This table gives calculated values, not measured ones: the minimum direct gaps of 6 crystals of space group P4/mmm, obtained with LDA in SIESTA 5.4.2. Before these calculations, we relax all crystal structures with HSE06. The calculations do not produce the mean atomic mass. It comes directly from the chemical formula.

```
crystal    mean atomic mass (u)  minimum direct gap (eV)
Ba2ZrHfO6                 64.04                     3.37
Ba2ZrSnO6                 58.06                     2.42
Ba2ZrGeO6                 53.45                     1.93
KMg4As2P                  39.64                     1.47
Sr2NbAlO6                 39.11                     1.16
ScAlN2                    24.99                     0.56
```

The largest minimum direct gap belongs to Ba2ZrHfO6 (3.37 eV), the smallest to ScAlN2 (0.56 eV). Sorting the crystals by mean atomic mass gives exactly the same order as sorting them by minimum direct gap, with no exception. The 3 crystals that contain zirconium have a mean minimum direct gap of 2.57 eV, the others a mean of 1.06 eV.